The following table contains calculated net spin moments per atom for 8 crystals of space group R3. The calculations used LAK as implemented in VASP 6.6.1. These calculations used structures relaxed in advance with PBEsol. Unlike the other columns, the mean atomic mass is obtained directly from the formula and not from the calculations. Calculations of this kind do not establish whether all of these crystals can be synthesized, and some of them exist only hypothetically.

| crystal | net moment per atom (μB) | mean atomic mass (u) |
|---|---|---|
| V3Al3As8 | 0.571 | 60 |
| ScFeBi2O6 | 0.500 | 61 |
| TiFe2BiO6 | 0.004 | 46 |
| ScTiAl2O6 | 0.100 | 24 |
| La2TiBiO6 | 0.100 | 63 |
| Mn3SO6 | 0.500 | 29 |
| Mn3SeO6 | 0.700 | 34 |
| AlFeBi2O6 | 0.500 | 60 |

The net spin moment per atom ranges from 0.004 μB for TiFe2BiO6 to 0.700 μB for Mn3SeO6. Among the crystals listed, the mean atomic mass gives no clear indication of the net spin moment per atom. The 3 crystals that contain titanium have a mean net spin moment per atom of 0.068 μB, the others a mean of 0.554 μB.